# Calculated distance to the site's neighbours, change in volume per atom and substitution energy for chlorine-doped crystals that contain selenium

The table below lists the distance to the site's neighbours, change in volume per atom and substitution energy of 11 chlorine-doped crystals that contain selenium, all calculated with PET-MAD-S 1.6+D3(BJ) in UPET.

```
crystal    crystal structure                                                                defect  mean distance to neighbours (Å)  change in volume (%)  substitution energy (eV)
Sb2Te2Se                 P-1                                            Cl-doped, cell of 30 atoms                           3.1348                   1.0                    -0.516
Zn6SeS5                 P3m1                                            Cl-doped, cell of 48 atoms                           2.5388                   0.9                     0.576
WSeS                   P-6m2                                            Cl-doped, cell of 24 atoms                           2.5070                   0.6                     0.799
Bi4Se3                  R-3m                                            Cl-doped, cell of 28 atoms                           2.9520                   0.3                    -0.058
HfSeS                 P2_1/m                                            Cl-doped, cell of 24 atoms                           2.6920                   0.0                    -0.478
Sb2Se3                  Pnma                                            Cl-doped, cell of 40 atoms                           2.9055                   0.0                    -0.680
Mo4Se7S                 P3m1                                            Cl-doped, cell of 36 atoms                           2.5045                  -0.7                    -0.033
Mo2TeSe2S               P3m1  Cl-doped, +1.6% biaxial strain in the (0001) plane, cell of 24 atoms                           2.4679                  -0.9                    -0.659
ZrHfSeS3                P3m1                                            Cl-doped, cell of 24 atoms                           2.6813                  -0.9                    -1.119
ZrHfSe2S2              P-3m1                                            Cl-doped, cell of 24 atoms                           2.6636                  -0.9                    -0.877
HfSnSeS3                P3m1                                            Cl-doped, cell of 24 atoms                           2.6596                  -1.0                    -0.957
```

- There is a general tendency for the change in volume per atom to be larger where the substitution energy is higher, with some exceptions.
- This does not hold for Cl-doped Mo4Se7S and Cl-doped Sb2Te2Se: the substitution energy of Cl-doped Mo4Se7S is higher (-0.033 eV compared with -0.516 eV), but its change in volume per atom is smaller, -0.7 % against 1.0 %.
- The substitution energy spans from -1.119 eV for Cl-doped ZrHfSeS3 up to 0.799 eV for Cl-doped WSeS.
- For the 4 crystals that contain hafnium, the mean substitution energy is -0.858 eV. The rest of the table averages -0.082 eV.

The defects are neutral, and their energies refer to atoms exchanged with the pure elements.